Crystals of space group Ama2 that contain gallium and their calculated shear modulus and lattice parameter b

Table 1 gives calculated values of shear modulus and lattice parameter b for 6 crystals of space group Ama2 that contain gallium. The calculations used PET-OMat-S and were run in UPET.

| crystal | shear modulus (GPa) | b (Å) |
|---|---|---|
| Al2Ga2SbAs2P | 37.4 | 8.2223 |
| NbV2Ga | 32.7 | 7.0079 |
| GaCuSiSe4 | 20.5 | 8.0773 |
| NbCr2Ga | 66.8 | 6.8234 |
| Al2GaBN4 | 146.7 | 6.0291 |
| GaInAg2Te4 | 11.6 | 9.1407 |

GaInAg2Te4 shows the largest lattice parameter b in the table, with 9.1407 Å. Al2GaBN4 lies at the other end, with 6.0291 Å. Crystals with a larger lattice parameter b tend to have a lower shear modulus. A counterexample is found in Al2Ga2SbAs2P and NbV2Ga. With 8.2223 Å against 7.0079 Å, Al2Ga2SbAs2P has the larger lattice parameter b. With 37.4 GPa against 32.7 GPa, its shear modulus is still higher than that of NbV2Ga.